## Calculated change in volume per atom and distance to the site's neighbours of point defects in crystals that contain zinc

The change in volume per atom and distance to the site's neighbours given here for 21 point defects in crystals that contain zinc were obtained by calculation, with MACE-MPA-0+D3(BJ) as the method and MACE as the code.

```
crystal       crystal structure                                             defect  change in volume (%)  mean distance to neighbours (Å)
Zn2CdHgSe2S2                 Pm                         Li-doped, cell of 32 atoms                 -1.63                           2.4076
MgZnAl4O8                 F-43m                         Pb-doped, cell of 28 atoms                  5.86                           2.2160
Zn2GaCuS4                 I-42m                                           6.25% Br                  1.48                           2.6453
HgZnTe2                     R3m                         In-doped, cell of 28 atoms                  1.61                           2.8553
ZnF2                     rutile                         Cu-doped, cell of 24 atoms                 -0.41                           2.0471
MgZn4O5                     R3m                                           8.33% Ga                  0.14                           1.8897
MgZn3Se2S2                 P3m1                         Cu-doped, cell of 32 atoms                 -0.25                           2.3971
Zn5Te4Se                    R3m                         Hg-doped, cell of 40 atoms                  1.07                           2.7842
Mg2ZnO3                   P-3m1                         Na-doped, cell of 24 atoms                  1.87                           2.2273
CaZn2P2                    C2/m  25% Si, +1.5% biaxial strain in the (11-20) plane                  0.09                           2.4632
MgZn2O3                      R3                         In-doped, cell of 24 atoms                  3.13                           2.0961
MgZn7O8                    P3m1                                            4.17% N                  0.10                           1.9501
MgZnCdO3                     Cm                          N-doped, cell of 24 atoms                  0.47                           2.0799
Zn3CdTeSe3                 Pmm2                         Cl-doped, cell of 32 atoms                  0.23                           2.7173
ZnS                      P6_3mc                                           6.25% In                  1.43                           2.4688
Cu2ZnSnS4                   I-4                         Rh-doped, cell of 32 atoms                 -2.20                           2.2774
MgZnO2                       Cm                                           11.1% Cu                  0.07                           2.0101
MgZn2Cd2Te5                Imm2                                             20% As                 -2.87                           2.5741
Zn3CdHg2Te6                P3m1                         Al-doped, cell of 36 atoms                 -0.13                           2.6747
MgZn3O4                      Pm                                            6.25% N                 -0.04                           1.9415
Zn3HgTe2S2                   Cm                                           12.5% Br                 -0.68                           2.7327
```

Within this set of crystals, the distance to the site's neighbours does not depend on the change in volume per atom in any evident manner. Averaged over the 6 crystals that contain tellurium, the distance to the site's neighbours is 2.7230 Å. For the rest of the table the mean is 2.2078 Å.